Comparing maximum atomic spin moment and volume per atom across crystals of space group C2/c

The maximum atomic spin moment and volume per atom shown below were not measured but calculated, with PBE+U in VASP 6.6.1, for 19 crystals of space group C2/c. One column needs no calculation at all: the mean atomic mass comes straight from the formula of each crystal. It is worth remembering that such calculations say nothing about whether each of these crystals can be produced, and a few of them exist only on paper.

\begin{tabular}{lrrr}
\hline
crystal & max. spin moment of an atom (μB) & mean atomic mass (u) & volume per atom (Å³) \\
\hline
Li4TiVO6 & 0.98 & 19 & 8.98 \\
Li4Fe2Cu2O7 & 4.26 & 25 & 9.72 \\
Li2FeF5 & 4.42 & 21 & 11.01 \\
Li2Nb2Mn2O9 & 3.87 & 30 & 11.07 \\
Na4TiCrO6 & 2.15 & 24 & 11.22 \\
MgVCrO5 & 2.00 & 26 & 11.37 \\
Na3CrP2O8 & 2.92 & 22 & 11.64 \\
Al4CoO7 & 2.75 & 23 & 11.66 \\
Na4Li2Mn3O6 & 4.51 & 24 & 12.65 \\
SrVGeO5 & 1.03 & 36 & 13.04 \\
Nb2MnCd2O8 & 4.62 & 46 & 13.14 \\
VCoF5 & 2.81 & 29 & 13.27 \\
SrNbFeO5 & 4.20 & 40 & 14.52 \\
SrMn2Al2O7 & 3.89 & 30 & 14.59 \\
CrCdF5 & 2.90 & 37 & 14.72 \\
VTlF4 & 1.90 & 55 & 16.48 \\
K3LiVO4 & 0.96 & 27 & 16.78 \\
Eu2InPt2 & 6.74 & 162 & 25.04 \\
La3Gd2Ir2 & 7.02 & 159 & 29.54 \\
\hline
\end{tabular}

The mean atomic mass and the volume per atom generally go up together here: where the mean atomic mass is higher, the volume per atom is usually larger too. Not every pair follows the trend, however. Nb2MnCd2O8 has a higher mean atomic mass than K3LiVO4, with 46 u compared with 27 u, but its volume per atom of 13.14 Å³ is smaller than the 16.78 Å³ of K3LiVO4.

If we separate the crystals that contain oxygen from the others, we find a mean volume per atom of 12.34 Å³ for these 13 and 18.34 Å³ for the remaining ones. Of all the crystals listed, La3Gd2Ir2 has the largest volume per atom (29.54 Å³) and Li4TiVO6 the smallest (8.98 Å³).